Calculations with PBE+D3(BJ) in SIESTA provided the band gaps of 15 crystals that contain selenium, which are presented in the following table. All structures were first relaxed using PBEsol, and the present calculations were performed on these relaxed structures. The mean atomic mass requires no calculation of the kind reported here, since it is fixed by the chemical formula.

| crystal | structure | mean atomic mass (u) | band gap (eV) |
|---|---|---|---|
| ZnCdHg4Se6 | Cm | 121.2 | 0.00 |
| Hg5Se2S3 | R3m | 125.7 | 0.00 |
| Cd3TeSeS | P3m1 | 96.0 | 0.18 |
| Ga5CuSe8 | P-42m | 74.6 | 0.54 |
| BaSeS3 | P2_1/m | 62.5 | 0.84 |
| NaAgB2Se4 | I422 | 58.5 | 0.89 |
| La4Cu2AgAuSe8 | P2 | 101.2 | 1.01 |
| Cd4SeS3 | P-43m | 78.1 | 1.15 |
| MgZn2Te2Se | Imm2 | 81.5 | 1.48 |
| MgCdSe2 | I-42d | 73.7 | 1.76 |
| Mg3TeSeS | Imm2 | 51.9 | 2.05 |
| La2Se2O | P2_1/c | 90.4 | 2.10 |
| La8SeS7O4 | P1 | 73.9 | 2.14 |
| KNaSe | half-Heusler | 47.0 | 2.20 |
| SrSe2C2N2 | C2/c | 42.5 | 3.41 |

In the majority of cases, the crystals of larger band gap are those of lower mean atomic mass. La2Se2O and BaSeS3 go against this tendency. La2Se2O has the larger band gap of the two (2.10 eV against 0.84 eV). Yet its mean atomic mass is higher: 90.4 u against 62.5 u. La4Cu2AgAuSe8 and Ga5CuSe8 likewise do not follow the tendency. La4Cu2AgAuSe8 shows the larger band gap, 1.01 eV compared with 0.54 eV for Ga5CuSe8, but its mean atomic mass, 101.2 u, is higher than the 74.6 u of Ga5CuSe8.